**Calculated volume per atom, refractive index and birefringence for crystals that contain aluminium**

Here are 10 crystals that contain aluminium with their volume per atom, refractive index and birefringence. The values come from r2SCAN calculations run in the unnamed code.

```
crystal	structure	volume per atom (Å³)	long-wavelength refractive index	birefringence, extraordinary less ordinary index
LiAlO2	R3m	10.012	1.7	-0.047
Al2O3	R-3c	8.496	1.7	-0.009
ZnAlGaO4	R3m	10.273	1.9	0.025
LuAlO3	R-3c	9.869	2.0	-0.041
ScAlO3	R-3c	9.416	2.1	-0.092
LaAlO3	R-3c	10.906	2.1	-0.012
AlAgO2	P6_3/mmc	11.007	2.3	-0.099
Sc2AlGaN4	I-4	12.583	2.4	-0.023
Al4C3	R-3m	11.457	2.7	0.201
AlIn3P4	P-43m	24.309	3.0	0.000
```

Of all the crystals listed, AlIn3P4 has the largest volume per atom and Al2O3 the smallest volume per atom: 24.309 Å³ and 8.496 Å³, respectively. There is a general tendency for the refractive index to be higher where the volume per atom is larger, with some exceptions. One exception is ZnAlGaO4 compared with ScAlO3: the volume per atom of ZnAlGaO4 is larger (10.273 Å³ against 9.416 Å³), but its refractive index is lower, at 1.9 against 2.1.